## Results for crystals of space group Pbam that contain phosphorus: volume per atom and formation energy

We calculated the volume per atom and formation energy of 10 crystals of space group Pbam that contain phosphorus with PBE, using VASP, and the results are given below. The mean atomic mass was derived from the formula rather than computed.

```
crystal     volume per atom (Å³)  formation energy (eV/atom)  mean atomic mass (u)
Mn2Ir5GeP2                  14.6                       -0.18                   121
CoRh4Pb2P                   16.4                       -0.04                   114
Fe2Au2Rh3P                  14.6                       -0.03                   106
Co2Rh3Sn2P                  14.8                       -0.28                    87
Dy4Fe7P2                    16.7                       -0.26                    85
TmVP4                       17.8                       -0.52                    57
SmVP4                       17.7                       -0.53                    54
PrNiP4                      19.6                       -0.50                    54
LaCoP4                      18.0                       -0.53                    54
Sc4Fe7P2                    14.1                       -0.41                    49
```

On the whole, the mean atomic mass rose with the formation energy, though not in every case. One exception was Fe2Au2Rh3P: its formation energy was higher than that of Mn2Ir5GeP2 (-0.03 eV/atom against -0.18 eV/atom), yet its mean atomic mass was lower (106 u against 121 u).

Sc4Fe7P2 and TmVP4 likewise departed from the tendency. With -0.41 eV/atom, Sc4Fe7P2 had a higher formation energy than TmVP4, which had -0.52 eV/atom, but the mean atomic mass of Sc4Fe7P2 (49 u) was lower than that of TmVP4 (57 u). Averaged over the 3 crystals that contain rhodium, the formation energy was -0.12 eV/atom, compared with -0.42 eV/atom for the others.